# Table of volume per atom, shear modulus, elastic constant C44 and density for crystals of three elements

The following table summarises volume per atom, shear modulus, elastic constant C44 and density for 19 crystals of three elements. The values were computed in MACE 0.3.16 at the MACE-MPA-0 level.

```json
[
  {"crystal": "ZnSe3C", "structure": "R-3c", "volume per atom (Å³)": 21.616, "shear modulus (GPa)": 11, "C44 (GPa)": 9.83, "density (g/cm³)": 4.829},
  {"crystal": "Na6S5O", "structure": "P3", "volume per atom (Å³)": 22.652, "shear modulus (GPa)": 12, "C44 (GPa)": 9.32, "density (g/cm³)": 1.920},
  {"crystal": "MgGa2Sb2", "structure": "R-3m", "volume per atom (Å³)": 27.079, "shear modulus (GPa)": 15, "C44 (GPa)": 11.94, "density (g/cm³)": 4.995},
  {"crystal": "Mg2Cu3O5", "structure": "R3m", "volume per atom (Å³)": 11.938, "shear modulus (GPa)": 22, "C44 (GPa)": 14.61, "density (g/cm³)": 4.441},
  {"crystal": "MgAlAu", "structure": "half-Heusler", "volume per atom (Å³)": 20.237, "shear modulus (GPa)": 24, "C44 (GPa)": 23.92, "density (g/cm³)": 6.790},
  {"crystal": "In2AsP", "structure": "P3m1", "volume per atom (Å³)": 28.084, "shear modulus (GPa)": 25, "C44 (GPa)": 22.46, "density (g/cm³)": 4.960},
  {"crystal": "Zr2TiN", "structure": "P6_3/mmc", "volume per atom (Å³)": 17.016, "shear modulus (GPa)": 34, "C44 (GPa)": 11.63, "density (g/cm³)": 5.961},
  {"crystal": "Ca2RuH6", "structure": "Fm-3m", "volume per atom (Å³)": 10.542, "shear modulus (GPa)": 40, "C44 (GPa)": 38.09, "density (g/cm³)": 3.278},
  {"crystal": "CoNiGe4", "structure": "R-3m", "volume per atom (Å³)": 15.528, "shear modulus (GPa)": 41, "C44 (GPa)": 43.81, "density (g/cm³)": 7.275},
  {"crystal": "Nb4VSi", "structure": "P4/mcc", "volume per atom (Å³)": 16.888, "shear modulus (GPa)": 46, "C44 (GPa)": 63.45, "density (g/cm³)": 7.385},
  {"crystal": "Hf6GaPb", "structure": "Pm-3", "volume per atom (Å³)": 21.325, "shear modulus (GPa)": 46, "C44 (GPa)": 39.48, "density (g/cm³)": 13.119},
  {"crystal": "HfSi4C5", "structure": "I-4", "volume per atom (Å³)": 11.604, "shear modulus (GPa)": 82, "C44 (GPa)": 114.57, "density (g/cm³)": 5.021},
  {"crystal": "MnFeNi2", "structure": "I-4m2", "volume per atom (Å³)": 11.640, "shear modulus (GPa)": 86, "C44 (GPa)": 115.50, "density (g/cm³)": 8.138},
  {"crystal": "ZrV4N5", "structure": "R-3m", "volume per atom (Å³)": 9.298, "shear modulus (GPa)": 94, "C44 (GPa)": 119.81, "density (g/cm³)": 6.519},
  {"crystal": "LaAl3O6", "structure": "R3", "volume per atom (Å³)": 10.307, "shear modulus (GPa)": 95, "C44 (GPa)": 71.80, "density (g/cm³)": 5.088},
  {"crystal": "ScNbO2", "structure": "R-3m", "volume per atom (Å³)": 11.317, "shear modulus (GPa)": 96, "C44 (GPa)": 112.66, "density (g/cm³)": 6.231},
  {"crystal": "AlRhIr", "structure": "P3m1", "volume per atom (Å³)": 14.108, "shear modulus (GPa)": 97, "C44 (GPa)": 81.36, "density (g/cm³)": 12.637},
  {"crystal": "AlGa2N3", "structure": "P3m1", "volume per atom (Å³)": 11.349, "shear modulus (GPa)": 101, "C44 (GPa)": 87.46, "density (g/cm³)": 5.083},
  {"crystal": "ZrHf4N5", "structure": "R-3m", "volume per atom (Å³)": 11.775, "shear modulus (GPa)": 128, "C44 (GPa)": 147.85, "density (g/cm³)": 12.342}
]
```

On the whole, the shear modulus is higher where the elastic constant C44 is higher, although the tendency is not strict. One departure from this is found for MnFeNi2 compared with AlRhIr. The elastic constant C44 is higher for MnFeNi2 (115.50 GPa against 81.36 GPa), but the shear modulus is lower (86 GPa against 97 GPa). Averaged over the 3 crystals that contain magnesium, the shear modulus is 20 GPa. For the remaining crystals the average is 65 GPa. The shear modulus is highest for ZrHf4N5, with 128 GPa, and lowest for ZnSe3C, with 11 GPa.